# Band gap and density of crystals that contain mercury

For 10 crystals that contain mercury, the table gives the band gap and density as calculated with WC using GPAW. Mean atomic masses come from the chemical formulas, not from the calculations.

| crystal | structure | band gap (eV) | mean atomic mass (u) | density (g/cm³) |
|---|---|---|---|---|
| BeCd2HgS4 | Pmm2 | 0.882 | 70 | 5.366 |
| BeHgS2 | P6_3mc | 0.751 | 68 | 5.878 |
| MgHgS2 | P6_3mc | 0.741 | 72 | 4.978 |
| RbHgF3 | cubic perovskite | 0.596 | 69 | 6.052 |
| Cd3HgSe2S2 | P3m1 | 0.169 | 95 | 5.932 |
| CdHgS2 | P6_3mc | 0.156 | 94 | 6.218 |
| GaHgSe2 | R-3m | 0.000 | 107 | 8.317 |
| CdHg3S4 | P3m1 | 0.000 | 105 | 6.870 |
| Hg2TeSe | P3m1 | 0.000 | 152 | 7.911 |
| HgTe | rock salt | 0.000 | 164 | 10.004 |

Crystals that contain selenium, 3 in number, average 0.056 eV in band gap. The remaining ones average 0.447 eV. As a rule, the density is lower where the band gap is larger, with some exceptions. BeCd2HgS4 has a larger band gap than MgHgS2 (0.882 eV against 0.741 eV). Its density, at 5.366 g/cm³, is nevertheless higher than the 4.978 g/cm³ of MgHgS2. Band gaps calculated with WC are usually smaller than measured ones.